Here we look at 16 crystals that contain osmium. Their mean nearest-neighbour distance and density were calculated with PBE in VASP 6.6.1 and are given in the table. The column with the mean atomic mass needs no calculation, since the formula fixes it.

| crystal | mean nearest-neighbour distance (Å) | mean atomic mass (u) | density (g/cm³) |
|---|---|---|---|
| Ca2OsH6 (Fm-3m) | 1.912 | 30.71 | 4.8 |
| Fe2NiOsB4 (Pm) | 1.976 | 50.48 | 9.8 |
| Hg2Os2O7 (Fd-3m) | 2.035 | 81.24 | 10.5 |
| Ca2CuOsO6 (Fm-3m) | 2.102 | 42.99 | 5.9 |
| CdOs4PbB4 (Cmmm) | 2.220 | 112.38 | 14.4 |
| CaOsSO2 (P4/mmm) | 2.233 | 58.87 | 6.2 |
| AgOsS3 (R3c) | 2.352 | 78.86 | 7.2 |
| OsAsP (Pmn2_1) | 2.363 | 98.71 | 10.1 |
| Na2OsSe4 (P-62m) | 2.647 | 78.87 | 5.8 |
| RuOs3 (Imm2) | 2.678 | 167.94 | 19.7 |
| GaOs3 (P6_3/mmc) | 2.680 | 160.10 | 18.4 |
| ZrVMnOs (F-43m) | 2.686 | 96.83 | 10.8 |
| ScOs2 (P6_3/mmc) | 2.705 | 141.81 | 14.1 |
| LaOs3Sn2 (P6/mmm) | 2.809 | 157.84 | 12.8 |
| Sc4AlInOs2 (Pmmm) | 2.844 | 87.76 | 7.7 |
| Y4MgScOs2 (R-3m) | 3.049 | 100.67 | 7.5 |

The mean nearest-neighbour distance and the mean atomic mass mostly rise together here. The tendency does not hold everywhere. Compare Sc4AlInOs2 and RuOs3: the mean nearest-neighbour distance is 2.844 Å for Sc4AlInOs2 and 2.678 Å for RuOs3, while the mean atomic mass is 87.76 u for Sc4AlInOs2 and 167.94 u for RuOs3, so the mean atomic mass of Sc4AlInOs2 is lower.

Likewise, Na2OsSe4 has a larger mean nearest-neighbour distance than CdOs4PbB4 (2.647 Å and 2.220 Å, respectively), while its mean atomic mass is lower (78.87 u against 112.38 u). Compare Na2OsSe4 and RuOs3. Their mean nearest-neighbour distances are close, at 2.647 Å and 2.678 Å, while the mean atomic mass is 78.87 u for Na2OsSe4 and 167.94 u for RuOs3. The largest mean nearest-neighbour distance belongs to Y4MgScOs2 (3.049 Å). The smallest mean nearest-neighbour distance belongs to Ca2OsH6 (1.912 Å).